Below are 17 crystals of space group Cmmm. Their lattice parameter a and longitudinal speed of sound come from rigid-ion Morse calculations carried out in LAMMPS.

```
crystal,a (Å),longitudinal speed of sound (km/s)
Zr3GeO8,6.72,8.9
GeSn3O8,6.58,7.6
TiSnO4,6.53,8.2
ZrTi3O8,6.49,9.5
Zr2TiSiO8,6.39,9.4
TiSiGe2O8,6.24,9.6
TiSiO4,6.12,10.3
Mg3ZnO4,5.97,8.4
Ba4SrZr5O15,5.92,7.3
Ba3Zr2SnO9,5.90,6.8
Sr3Zr2SnO9,5.83,7.4
Ba2SrSn3O9,5.81,6.3
Ba2CaSn3O9,5.79,6.5
Ba3Ti2SnO9,5.70,6.6
Ba2SrTi3O9,5.63,7.0
Ba2CaTi3O9,5.60,7.3
BaSr2Ti3O9,5.59,7.3
```

Crystals with a larger lattice parameter a mostly have a higher longitudinal speed of sound as well. GeSn3O8 and TiSiO4 go against this tendency: GeSn3O8 has the larger lattice parameter a (6.58 Å against 6.12 Å), yet its longitudinal speed of sound, 7.6 km/s, is lower than that of TiSiO4, 10.3 km/s.

Of all entries, TiSiO4 has the highest longitudinal speed of sound (10.3 km/s) and Ba2SrSn3O9 has the lowest (6.3 km/s). A mean longitudinal speed of sound of 9.8 km/s holds for the 3 crystals that contain silicon, against 7.5 km/s for the rest.